For 8 crystals that contain indium, the Fermi velocity and density of states near the Fermi level were calculated with r2SCAN+SOC in the unnamed code. The values are collected in the following table. The crystal structures used in these calculations had previously been relaxed with r2SCAN.

```
crystal    structure  mean Fermi velocity (×10⁵ m/s)  DOS within 0.2 eV of the Fermi level (states/eV per atom)
InAgSn           R3m                            10.5                                                        0.4
InSnBi          I4mm                             9.9                                                        0.5
GaInSb2         R-3m                             8.9                                                        0.5
GaInAs2         R-3m                             7.6                                                        0.5
GaInP2          R-3m                             6.9                                                        0.5
ScInPdPt       F-43m                             6.7                                                        0.5
InPt3     Cu3Au type                             3.6                                                        0.7
In2AsN           R3m                             3.6                                                        0.2
```

Knowing the Fermi velocity of a crystal in this table gives no clear indication of its density of states near the Fermi level. The series GaInP2 6.9 ×10⁵ m/s, GaInAs2 7.6 ×10⁵ m/s, GaInSb2 8.9 ×10⁵ m/s differs in only one element, taken from successive rows of the same group. The Fermi velocity rises at each step.